### Net spin moment per atom outside the frozen 4f shells and volume per atom of crystals of space group P6/mmm

The table below lists the net spin moment per atom outside the frozen 4f shells and volume per atom of 9 crystals of space group P6/mmm, as calculated with PBE in VASP 6.6.1. The mean atomic mass is not a calculated result. It follows directly from the chemical formula.

| crystal | net moment per atom, without frozen 4f (μB) | mean atomic mass (u) | volume per atom (Å³) |
|---|---|---|---|
| HoTl2Fe3 | 1.021 | 124 | 18.8 |
| TmCo4B | 0.635 | 69 | 12.2 |
| ErCo4B | 0.630 | 69 | 12.2 |
| Tb2Ni7Si3 | 0.000 | 68 | 13.9 |
| Ho3Ni11C4 | 0.000 | 66 | 11.6 |
| Ho3Co11B4 | 0.382 | 66 | 11.8 |
| Dy3Co11C4 | 0.269 | 66 | 11.5 |
| HoAl9Fe2 | 0.113 | 43 | 16.4 |
| NdAl9Co2 | 0.000 | 42 | 17.2 |

The 3 crystals that contain boron have a mean net spin moment per atom outside the frozen 4f shells of 0.549 μB, while the remaining crystals average 0.234 μB. In general, a larger net spin moment per atom outside the frozen 4f shells goes along with a higher mean atomic mass in these crystals, with some exceptions. Not every pair fits the tendency. The net spin moment per atom outside the frozen 4f shells of Ho3Co11B4 (0.382 μB) is larger than that of Tb2Ni7Si3 (0.000 μB), but the mean atomic mass of Ho3Co11B4, 66 u, is lower than the 68 u found for Tb2Ni7Si3.